The band gap and formation energy of crystals that contain phosphorus

Calculations with PBEsol in ABINIT have given us the band gap and formation energy of 11 crystals that contain phosphorus, which are set out in the table below. The mean atomic mass in the table is not a result of the calculations but follows directly from the formula.

\begin{tabular}{lrrr}
\hline
crystal & band gap (eV) & mean atomic mass (u) & formation energy (eV/atom) \\
\hline
TaNbP2 (P-6m2) & 0.000 & 83.95 & -1.063 \\
GaSb2AsP2 (P3m1) & 0.000 & 75.02 & 0.088 \\
MoP (P4/nmm) & 0.000 & 63.46 & -0.585 \\
GaInP2 (Amm2) & 0.794 & 61.62 & -0.277 \\
Ga5As2P3 (R3m) & 1.024 & 59.14 & -0.362 \\
Al3SbAsP (Cm) & 0.771 & 51.43 & -0.349 \\
Al2In2PN3 (Pm) & 0.000 & 44.57 & -0.352 \\
TiP (P6\_3/mmc) & 0.000 & 39.42 & -1.151 \\
Ca6AsPN2 (Pmn2\_1) & 0.999 & 37.44 & -1.162 \\
Al3AsP2 (Cm) & 1.683 & 36.30 & -0.522 \\
GaB2P3 (P3m1) & 0.000 & 30.71 & -0.197 \\
\hline
\end{tabular}

The highest formation energy in the table belongs to GaSb2AsP2 (0.088 eV/atom), and the lowest to Ca6AsPN2 (-1.162 eV/atom). No consistent trend links the band gap to the formation energy across these crystals.